**Table of calculated formation energy, density and mean nearest-neighbour distance: crystals that contain silicon**

The following table gives the formation energy, density and mean nearest-neighbour distance of 13 crystals that contain silicon, as calculated in VASP 6.6.1 with r2SCAN. No calculation was needed for the mean atomic mass, since it follows from the formula.

```
crystal      structure  mean atomic mass (u)  formation energy (eV/atom)  density (g/cm³)  mean nearest-neighbour distance (Å)
VW2Si4Ge2         C2/m                 75.14                     -0.1996             9.10                                 2.59
TiWSi4          P4/nmm                 57.34                     -0.3284             6.94                                 2.61
Nb2WMoSi8         Cmm2                 57.52                     -0.3991             6.82                                 2.63
HfNbSi2O8           P2                 37.96                     -2.9248             5.85                                 1.82
ZrTi2WSi8         Amm2                 49.62                     -0.3878             5.59                                 2.51
Co3RuSi8          R-3m                 41.88                     -0.3788             5.32                                 2.29
Zr2Si3Ge3C2        R3m                 50.86                      0.1682             4.72                                 2.18
TiCoSi4           Amm2                 36.52                     -0.1929             4.71                                 2.42
SiGe3            P-6m2                 61.49                      0.0304             4.64                                 2.41
Si3Ge3SnC          R3m                 54.11                      0.2876             4.59                                 2.19
Rb2Sr8Si3S5       Fmm2                 62.03                     -1.1400             3.26                                 2.86
Si7C              R-3m                 26.08                      0.4345             2.35                                 2.21
SiC2N4           Pn-3m                 15.45                     -0.2836             1.23                                 1.27
```

The mean nearest-neighbour distance and the mean atomic mass mostly move in the same direction. A crystal with a larger mean nearest-neighbour distance usually also has a higher mean atomic mass. One exception: TiCoSi4 has a larger mean nearest-neighbour distance than Zr2Si3Ge3C2 (2.42 Å against 2.18 Å), while the mean atomic mass of TiCoSi4 is lower (36.52 u against 50.86 u). Zr2Si3Ge3C2 and Si7C have nearly the same mean nearest-neighbour distance (2.18 Å and 2.21 Å), yet their values of mean atomic mass differ clearly: 50.86 u and 26.08 u.